A survey of crystals of space group P-6m2 that contain oxygen by calculated elastic constant C11, volume per atom and shear modulus

The table below collects the calculated elastic constant C11, volume per atom and shear modulus of 7 crystals of space group P-6m2 that contain oxygen, obtained with PET-OMat-S in UPET 0.3.1.

| crystal | C11 (GPa) | volume per atom (Å³) | shear modulus (GPa) |
|---|---|---|---|
| AlGaIn2O6 | 268.1 | 11.63 | 80.1 |
| Y2MnFeO6 | 230.7 | 12.91 | 69.0 |
| Li2TiZnO4 | 170.0 | 10.80 | 40.8 |
| LaScO3 | 150.9 | 18.85 | 34.0 |
| MgTiCu2O4 | 156.7 | 11.53 | 21.1 |
| MgZrCu2O4 | 149.8 | 12.48 | 18.7 |
| KHgCO3F | 77.0 | 15.55 | 16.2 |

- With 268.1 GPa, AlGaIn2O6 has the highest elastic constant C11 in the table, and KHgCO3F has the lowest, at 77.0 GPa.
- Where the shear modulus is higher, the elastic constant C11 is usually higher too.
- An exception appears with LaScO3 and MgTiCu2O4. Although LaScO3 has the higher shear modulus (34.0 GPa against 21.1 GPa), its elastic constant C11 of 150.9 GPa is lower than the 156.7 GPa of MgTiCu2O4.